Crystals that contain selenium: elastic constant C11 and bulk modulus

The table below lists the calculated elastic constant C11 and bulk modulus of 8 crystals that contain selenium. All values were obtained with PET-MAD-S 1.6 in UPET 0.3.1.

| crystal | structure | C11 (GPa) | bulk modulus (GPa) |
|---|---|---|---|
| Zr2SeC | R-3m | 266.1 | 144.2 |
| LuSe | rock salt | 213.2 | 86.5 |
| CuSe | zinc blende | 96.5 | 81.0 |
| MgZn4Cd3Se8 | P3m1 | 79.9 | 52.9 |
| NaBiSeS | R3m | 79.8 | 39.1 |
| ZnHgSe2 | P6_3mc | 75.0 | 52.1 |
| Zn3Cd4Te6Se | R3m | 68.8 | 42.3 |
| In2TeSe | P4/mmm | 64.0 | 45.7 |

Among these crystals, Zr2SeC has the highest bulk modulus (144.2 GPa), while NaBiSeS has the lowest (39.1 GPa). There is a general tendency for the bulk modulus to be higher in crystals whose elastic constant C11 is higher. Against this trend, NaBiSeS has a higher elastic constant C11 than In2TeSe (79.8 GPa versus 64.0 GPa), and still the bulk modulus of NaBiSeS is lower: 39.1 GPa against 45.7 GPa. These calculations say nothing about whether all of the crystals can be made, and some of them have so far been described only on paper.